Table of quasiparticle mass enhancement, maximum lasting d-shell moment and maximum instantaneous d-shell moment for crystals of space group Cm that contain nitrogen

I calculated the quasiparticle mass enhancement, maximum lasting d-shell moment and maximum instantaneous d-shell moment of 9 crystals of space group Cm that contain nitrogen with PBEsol+DMFT, using w2dynamics, and the values are collected in the table below. The atomic positions and cells were taken from a prior r2SCAN relaxation. The DMFT results are for the paramagnetic state at 600 K.

```
crystal   mass enhancement  max. lasting moment of a d shell (μB)  max. instantaneous moment of a d shell (μB)
Ta3VN5               1.664                                   0.67                                         1.80
Nb3VN5               1.549                                   0.59                                         1.80
VW3N5                1.317                                   0.52                                         1.77
Hf2NbVN4             1.476                                   0.44                                         1.77
Nb2V2N5              1.391                                   0.40                                         1.73
VSb3N5               1.020                                   0.04                                         1.58
Ta3NbN5              1.024                                   0.04                                         1.56
NbW2CN2              1.019                                   0.01                                         1.59
TiW2CN2              1.051                                   0.00                                         1.45
```

Among the 6 crystals that contain vanadium, the mean maximum instantaneous d-shell moment is 1.74 μB, compared with 1.53 μB for the remaining ones. I see a general trend: a larger maximum lasting d-shell moment usually comes with a larger maximum instantaneous d-shell moment. An exception I noticed is Ta3NbN5: its maximum lasting d-shell moment of 0.04 μB is above the 0.01 μB of NbW2CN2, but its maximum instantaneous d-shell moment, 1.56 μB, is smaller than the 1.59 μB I get for NbW2CN2.